Computed minimum direct gaps across crystals of space group P2_1/c

Calculations with CP2K 2026.2 at the PBE level have now been completed for 7 crystals of space group P2_1/c, and the table gives their minimum direct gaps. These results rest on structures relaxed earlier with PBEsol. Unlike the other columns, the mean atomic mass comes from the formula and not from the calculations.

| crystal | mean atomic mass (u) | minimum direct gap (eV) |
|---|---|---|
| BaPTe3 | 110.22 | 1.0 |
| BaPSe3 | 81.04 | 2.2 |
| TaNO | 70.32 | 2.2 |
| BaPS3 | 52.90 | 3.1 |
| Sr2CaWO6 | 49.52 | 3.3 |
| LiNbO3 | 29.57 | 3.4 |
| BaPO3 | 43.26 | 5.4 |

Looking across the table, mean atomic mass tends to fall as minimum direct gap rises, although the trend is not strict. Against this trend, BaPO3 has a larger minimum direct gap than LiNbO3 (5.4 eV and 3.4 eV), but its mean atomic mass of 43.26 u is higher than the 29.57 u of LiNbO3.